Crystals of space group R32 and their calculated mean nearest-neighbour distance and formation energy

Calculations with PET-MAD-S 1.6 in UPET 0.3.1 yielded the mean nearest-neighbour distance and formation energy of 13 crystals of space group R32, which are listed below.

| crystal | mean nearest-neighbour distance (Å) | formation energy (eV/atom) |
|---|---|---|
| Zn5Sn | 2.62 | 0.078 |
| Li5Bi | 2.91 | −0.329 |
| TiNb5N6 | 2.19 | −1.446 |
| NaLiNb2Se6 | 2.58 | −0.832 |
| HfNb5N6 | 2.21 | −1.447 |
| InAg5 | 2.93 | −0.017 |
| Mo3AsP2 | 2.48 | −0.545 |
| Ru11W | 2.64 | −0.014 |
| TaNb2C3 | 2.26 | −0.337 |
| VW2N3 | 2.14 | −0.644 |
| Mg5Au | 3.03 | −0.190 |
| ZrNb5N6 | 2.21 | −1.442 |
| AlInSe3 | 2.60 | −0.758 |

The mean nearest-neighbour distance tends to be larger where the formation energy is higher, although the trend is not strict. Not all crystals follow this pattern. The formation energy is higher for Zn5Sn (0.078 eV/atom) than for Mg5Au (−0.190 eV/atom), whereas the mean nearest-neighbour distance of Zn5Sn (2.62 Å) is smaller than that of Mg5Au (3.03 Å). TaNb2C3 and AlInSe3 likewise do not follow the tendency. With −0.337 eV/atom, the formation energy of TaNb2C3 is higher than the −0.758 eV/atom of AlInSe3, but its mean nearest-neighbour distance (2.26 Å) is smaller than that of AlInSe3 (2.60 Å). Replacing one element by the next member of its group does not shift the formation energy in a single direction: TiNb5N6 −1.446 eV/atom, ZrNb5N6 −1.442 eV/atom, HfNb5N6 −1.447 eV/atom. Among the crystals considered, Zn5Sn has the highest formation energy (0.078 eV/atom) and HfNb5N6 the lowest (−1.447 eV/atom). Those 4 crystals that contain nitrogen show a mean formation energy of −1.245 eV/atom, whereas the others show −0.327 eV/atom.